## Calculated band gap and ionisation energy of films with (010) faces

Using GPAW 26.7.0 with local orbitals with PBEsol, band gap and ionisation energy were computed for 10 films with (010) faces, and these values make up the table below. All geometries come from an earlier relaxation with r2SCAN.

| crystal | crystal structure | film | band gap (eV) | ionisation energy (eV) |
|---|---|---|---|---|
| ScOF(010) | P2_1/c | 5.1 Å | 2.780 | 3.95 |
| Ge2BiSbTe5(010) | Cm | 12.1 Å | 0.653 | 4.53 |
| PbTe(010) | NiAs type | 7.7 Å | 0.645 | 4.70 |
| Ge6TeSe5(010) | Cm | 11.9 Å | 0.869 | 4.92 |
| ZnCd2Te2Se(010) | Imm2 | 8.8 Å | 1.177 | 5.26 |
| In4AsP3(010) | Cm | 6.3 Å | 1.237 | 5.40 |
| Zn5Te4Se(010) | Cm | 4.2 Å | 2.628 | 5.46 |
| CaH2(010) | Pnma | 3.6 Å | 3.432 | 5.46 |
| Cd3SeS2(010) | Imm2 | 12.6 Å | 1.231 | 5.85 |
| HfTiS4(010) | Cmmm | 8.4 Å | 0.270 | 6.20 |

Reading down the column, HfTiS4(010) has the highest ionisation energy, 6.20 eV, and ScOF(010) the lowest, 3.95 eV. No clear connection between band gap and ionisation energy can be read from these values.